# Crystals that contain oxygen, computed band gaps

The table lists band gaps for 14 crystals that contain oxygen, calculated with LDA in GPAW 26.7.0. Structures were relaxed beforehand with PBEsol. Mean atomic mass follows directly from composition and needs no calculation.

```
crystal            band gap (eV)  mean atomic mass (u)
SiO2 (P3_221)              5.728                    20
K2TaNbO6 (Fm-3m)           1.735                    45
LiNbO3 (R-3)               3.920                    30
HfTi3O8 (Immm)             1.954                    38
KTlO (C2/m)                1.051                    86
Zr2SiGeO8 (Cmm2)           2.430                    34
NbAlO4 (P2_12_12)          2.232                    31
Sr2ZnMoO6 (I4/m)           2.151                    43
MgHgO2 (R-3m)              1.847                    64
Re3MoO12 (P4/mmm)          0.000                    53
BiVO4 (P4/nbm)             1.252                    54
Ba2VSbO6 (P4/mmm)          0.000                    54
TaO2 (rutile)              0.000                    71
Ga2O3 (R-3c)               2.689                    37
```

Mean atomic mass and band gap tend to move in opposite directions: where mean atomic mass is higher, band gap is usually smaller. MgHgO2 and Re3MoO12 break the pattern. Mean atomic mass: 64 u for MgHgO2, 53 u for Re3MoO12. Band gap: 1.847 eV for MgHgO2, 0.000 eV for Re3MoO12, so the band gap of MgHgO2 is larger.

Band gaps from LDA are usually smaller than measured ones.